### Density and mean nearest-neighbour distance across crystals of four elements

The numbers below are calculated, not measured. They give density and mean nearest-neighbour distance for 15 crystals of four elements, from rev-vdW-DF2 runs in VASP. The mean atomic mass isn't a calculated result. It follows from the formula.

```
crystal,mean atomic mass (u),density (g/cm³),mean nearest-neighbour distance (Å)
Mn2As2CO2 (C2/m),43,4.44,1.87
Sc2BiClO4 (P4/mmm),50,4.66,2.17
TiPbSO2 (Pmm2),64,6.47,2.12
Cs2CdCl2F2 (P4/mmm),70,4.12,2.64
Ga8Te2Se3S3 (Cm),72,4.70,2.45
Cd2Si2Te3S3 (C2/m),76,5.33,2.50
Cr2AsIBr2 (Pmm2),78,5.14,2.53
ReGeSe2S2 (P3m1),80,6.56,2.46
TiReTe2S2 (P3m1),92,6.95,2.53
Sr2Zr2Te3Se3 (Amm2),98,5.32,2.88
ZnGe2SnTe5 (P3m1),107,6.41,2.89
WMoTe2Se2 (Pm),115,8.19,2.61
Zr2HfVTe8 (P3m1),119,6.97,2.85
WMoTe3Se (Pm),124,8.44,2.64
Hf2PtTe2Se4 (P3m1),125,8.27,2.70
```

Mean nearest-neighbour distance and mean atomic mass tend to go together. Where the mean nearest-neighbour distance is larger, the mean atomic mass is usually higher too. The trend breaks for Cs2CdCl2F2 and ReGeSe2S2. Their mean nearest-neighbour distances are 2.64 Å and 2.46 Å, their mean atomic masses 70 u and 80 u. So Cs2CdCl2F2 has the larger mean nearest-neighbour distance but a lower mean atomic mass. A similar mean nearest-neighbour distance doesn't mean a similar mean atomic mass. Cs2CdCl2F2 has 2.64 Å and WMoTe2Se2 has 2.61 Å, yet their mean atomic masses are 70 u and 115 u. For mean nearest-neighbour distance, ZnGe2SnTe5 is at the top with 2.89 Å. Mn2As2CO2 is at the bottom with 1.87 Å.